**Table of minimum optical phonon frequency, maximum zone-centre phonon frequency without LO shift and elastic constant C33: crystals of space group P3m1 that contain nitrogen**

The following table gives minimum optical phonon frequency, maximum zone-centre phonon frequency without LO shift and elastic constant C33 for 17 crystals of space group P3m1 that contain nitrogen. These are calculated values, obtained with UPET 0.3.1 at the PET-OMAD-S level. Mean atomic masses are taken from the formulae rather than from the calculations.

| crystal | min. optical phonon at Γ (cm⁻¹) | mean atomic mass (u) | max. phonon at Γ, no LO shift (cm⁻¹) | C33 (GPa) |
|---|---|---|---|---|
| GaInSb2N4 | 25.47 | 60.51 | 631.22 | 59 |
| Ga2In4Sb5N | 22.51 | 101.79 | 565.46 | 98 |
| YInN2 | 100.35 | 57.94 | 534.04 | 114 |
| GaInSbN | 52.22 | 80.08 | 523.08 | 131 |
| Al2GaAs2N | 55.28 | 47.92 | 652.84 | 182 |
| Ga3In3As2N4 | 40.47 | 63.29 | 583.91 | 191 |
| Ga3P2N | 67.14 | 47.52 | 557.32 | 204 |
| Ga2PN | 90.27 | 46.11 | 549.87 | 244 |
| HfTiMoN3 | 107.20 | 60.72 | 585.67 | 314 |
| ZrNb2CN2 | 113.84 | 52.84 | 620.93 | 382 |
| Ti2WCN2 | 119.65 | 53.27 | 682.62 | 409 |
| Nb2VCN2 | 103.39 | 46.13 | 664.10 | 430 |
| ScAlInN3 | 132.95 | 38.13 | 663.66 | 432 |
| Hf2TaC2N | 99.42 | 95.99 | 644.45 | 434 |
| Zr2HfTaN4 | 50.99 | 74.74 | 654.20 | 450 |
| ScAlBN3 | 40.62 | 20.79 | 1029.84 | 473 |
| HfWCN | 124.17 | 97.09 | 722.56 | 641 |

The elastic constant C33 ranges from 59 GPa for GaInSb2N4 to 641 GPa for HfWCN. Crystals whose maximum zone-centre phonon frequency without LO shift is higher mostly show a higher elastic constant C33 as well. Compare GaInSb2N4 with Ga2PN: maximum zone-centre phonon frequency without LO shift 631.22 cm⁻¹ against 549.87 cm⁻¹, elastic constant C33 59 GPa against 244 GPa. Here the higher maximum zone-centre phonon frequency without LO shift comes with a lower elastic constant C33, contrary to the tendency. Al2GaAs2N and HfTiMoN3 are a further exception: Al2GaAs2N has the higher maximum zone-centre phonon frequency without LO shift (652.84 cm⁻¹ against 585.67 cm⁻¹), yet its elastic constant C33, at 182 GPa, is lower than that of HfTiMoN3 at 314 GPa. GaInSb2N4 and ZrNb2CN2 have nearly the same maximum zone-centre phonon frequency without LO shift (631.22 cm⁻¹ and 620.93 cm⁻¹) but clearly different elastic constants C33 (59 GPa and 382 GPa). Splitting the table, the 3 crystals that contain antimony give a mean elastic constant C33 of 96 GPa and the others 350 GPa.